The table below lists the band gap and lattice parameter a of 9 crystals with the wurtzite structure, as calculated with PBE+D3 in GPAW 26.7.0. The column of mean atomic masses was derived from the formulas, not from the calculations.

| crystal | band gap (eV) | mean atomic mass (u) | a (Å) |
|---|---|---|---|
| LiCl | 6.05 | 21 | 3.8816 |
| BN | 5.20 | 12 | 2.5463 |
| AlN | 4.13 | 20 | 3.1214 |
| GaN | 1.69 | 42 | 3.2384 |
| GaP | 1.33 | 50 | 3.8848 |
| CdS | 1.19 | 72 | 4.1374 |
| BiSb | 0.00 | 165 | 5.3063 |
| CdO | 0.00 | 64 | 3.6534 |
| InN | 0.00 | 64 | 3.5536 |

If the crystals are compared pairwise, the one with the higher mean atomic mass mostly also has the larger lattice parameter a. An exception to this is found in InN and LiCl. The mean atomic mass of InN is higher (64 u against 21 u), yet its lattice parameter a is smaller, at 3.5536 Å compared with 3.8816 Å. Averaged over the 4 crystals that contain nitrogen, the lattice parameter a comes to 3.1149 Å, against 4.1727 Å for the crystals that do not. The series BN 2.5463 Å, AlN 3.1214 Å, GaN 3.2384 Å, InN 3.5536 Å may be considered. A single element is replaced by the next one down its group each time, and the lattice parameter a is found to increase at every step. A calculation with PBE+D3 usually yields a band gap smaller than the measured one.